# Debye temperature and mean nearest-neighbour distance across crystals that contain calcium

This entry records Debye temperature and mean nearest-neighbour distance for 10 crystals that contain calcium. None of the values are measured: each comes from a PET-OMat-S+D3(BJ) calculation in UPET 0.3.1.

| crystal | elastic Debye temperature (K) | mean nearest-neighbour distance (Å) |
|---|---|---|
| CaTe2 (Pa-3) | 150 | 2.906 |
| Cs2Ca2BrCl5 (I4/mmm) | 219 | 2.936 |
| Ca3BiCl3 (Pm-3m) | 248 | 2.985 |
| CaSc2Te2Se2 (P2/m) | 269 | 2.753 |
| SrCa2MgSi2 (Pmc2_1) | 351 | 2.906 |
| Ca2Mg4Se3S3 (P2/c) | 438 | 2.647 |
| Ca2Mg4Se3S3 (P2/m) | 439 | 2.692 |
| Ca2Ti2MnO8 (C2/m) | 542 | 1.974 |
| Ca2TiMn2O8 (C2/m) | 559 | 1.973 |
| CaH2 (fluorite) | 644 | 2.320 |

The mean nearest-neighbour distance is largest for Ca3BiCl3 (2.985 Å) and smallest for Ca2TiMn2O8 (1.973 Å). Mean nearest-neighbour distance and Debye temperature broadly run against each other here: a larger mean nearest-neighbour distance usually comes with a lower Debye temperature. It does not hold for Ca3BiCl3 against CaTe2: mean nearest-neighbour distance 2.985 Å against 2.906 Å, but Debye temperature 248 K against 150 K, so the Debye temperature of Ca3BiCl3 is higher.